Table of volume per atom and density for crystals of two elements

This table holds calculated values of the volume per atom and density for 8 crystals of two elements. All calculations used PBEsol and were run in VASP.

\begin{tabular}{lrrr}
\hline
crystal & structure & volume per atom (Å³) & density (g/cm³) \\
\hline
TaB2 & R-3m & 9.655 & 11.6 \\
AgRu & Cmmm & 15.110 & 11.5 \\
HfSe2 & P4\_2/nmc & 22.884 & 8.1 \\
SrAg3 & Cu3Au type & 22.047 & 7.7 \\
InCd3 & Cu3Au type & 22.070 & 8.5 \\
LiBi & CsCl type & 22.632 & 7.9 \\
AgMo & P4/nmm & 16.194 & 10.4 \\
GaAg3 & Cu3Au type & 16.380 & 10.0 \\
\hline
\end{tabular}

At the top of the range in volume per atom sits HfSe2 with 22.884 Å³, and at the bottom TaB2 with 9.655 Å³. As a rule, the volume per atom tends to be smaller where the density is higher. Compare HfSe2 and SrAg3: HfSe2 has a higher density, 8.1 g/cm³ against 7.7 g/cm³, and still its volume per atom of 22.884 Å³ is larger than the 22.047 Å³ of SrAg3. Comparing HfSe2 with SrAg3, the larger volume per atom belongs to HfSe2, but so does the heavier mean atomic mass (112.1 u against 102.8 u). Density is mean atomic mass over volume per atom, and here the mass wins, so HfSe2 is the denser of the two. The density barely separates TaB2 and AgRu, at 11.6 g/cm³ and 11.5 g/cm³. The volume per atom does: 9.655 Å³ against 15.110 Å³.